# Data set: band gaps of crystals that contain tantalum

What follows is a table of band gaps for 10 crystals that contain tantalum, computed with GPAW at the SCAN level. The crystal structures used here had already been relaxed with PBE before these calculations were run. The mean atomic mass in the table is not a result of the calculations but follows directly from the chemical formula.

\begin{tabular}{lrrr}
\hline
crystal & structure & mean atomic mass (u) & band gap (eV) \\
\hline
Ta2Mo & Fmmm & 153 & 0.000 \\
TaC & rock salt & 96 & 0.000 \\
TaNbC2 & R-3m & 74 & 0.000 \\
LaTaO4 & Cmmm & 64 & 2.714 \\
YTaO4 & Cmmm & 56 & 3.066 \\
TaAsO4 & Cmmm & 53 & 1.128 \\
ScTaO4 & Cmmm & 48 & 2.964 \\
Sr2TaAlO6 & P4/mmm & 48 & 1.407 \\
TaAlO4 & Cmmm & 45 & 2.322 \\
Na2TaNbO6 & C2 & 42 & 4.347 \\
\hline
\end{tabular}

A higher mean atomic mass mostly goes together with a smaller band gap in this set, with some exceptions. An example that runs the other way is YTaO4, whose mean atomic mass of 56 u is higher than the 45 u of TaAlO4, while its band gap, 3.066 eV, is larger than the 2.322 eV found for TaAlO4. The mean band gap is 2.564 eV among the 7 crystals that contain oxygen and 0.000 eV among the rest.